For 12 crystals of space group Imma, the table gives the Poisson's ratio, density and bulk modulus as calculated with SevenNet-l3i5 in SevenNet.

| crystal | Poisson's ratio | density (g/cm³) | bulk modulus (GPa) |
|---|---|---|---|
| LaYHf2O7 | 0.2747 | 7.618 | 167 |
| BaSrCl2F2 | 0.3161 | 4.109 | 40 |
| CoRh | 0.2961 | 10.754 | 182 |
| Sn3PbSeS3 | 0.3142 | 5.858 | 53 |
| ScFeCo | 0.3505 | 6.465 | 103 |
| K2Mg2SbAs | 0.2787 | 2.939 | 23 |
| Y2ZrHfO7 | 0.2756 | 6.301 | 167 |
| NiPd | 0.3317 | 10.226 | 168 |
| NaSnS2 | 0.2715 | 3.812 | 44 |
| TiVC2 | 0.2414 | 5.325 | 253 |
| GaBiO3 | 0.3297 | 8.978 | 149 |
| TiCoIr | 0.3617 | 11.761 | 203 |

Crystals with a higher density tend to have a higher bulk modulus as well, although the trend is not strict. The tendency does not hold for GaBiO3 and TiVC2. With a density of 8.978 g/cm³, GaBiO3 exceeds TiVC2 (5.325 g/cm³) in this respect, but its bulk modulus of 149 GPa is lower than that of TiVC2, which is 253 GPa. Of all crystals listed, TiCoIr shows the highest density, at 11.761 g/cm³, while K2Mg2SbAs shows the lowest, at 2.939 g/cm³.